For 12 crystals of space group I4/mcm, the elastic constant C12 and basal-plane product of resistivity and mean free path were computed at the PBEsol level in VASP and are listed here.

```
crystal  C12 (GPa)  basal-plane product of resistivity and mean free path (×10⁻¹⁶ Ω m²)
Na2Zn           13                                                               23.234
Ta2Si          180                                                               19.457
InAu2          105                                                               14.242
Ta2Be          127                                                               13.421
CuIr2          258                                                               12.491
Ta2Co          195                                                               12.428
Ta2Ni          206                                                               11.005
CoMo2          231                                                                9.377
Ni2B           232                                                                9.215
In2Ir          115                                                                8.967
In2Rh           98                                                                7.999
In2Co           64                                                                7.907
```

The elastic constant C12 was highest for CuIr2 (258 GPa) and lowest for Na2Zn (13 GPa). The basal-plane product of resistivity and mean free path did not follow the elastic constant C12 in any clear way here. The elastic constant C12 rose steadily along In2Co 64 GPa, In2Rh 98 GPa, In2Ir 115 GPa, a series in which one element was replaced by the next one down its group.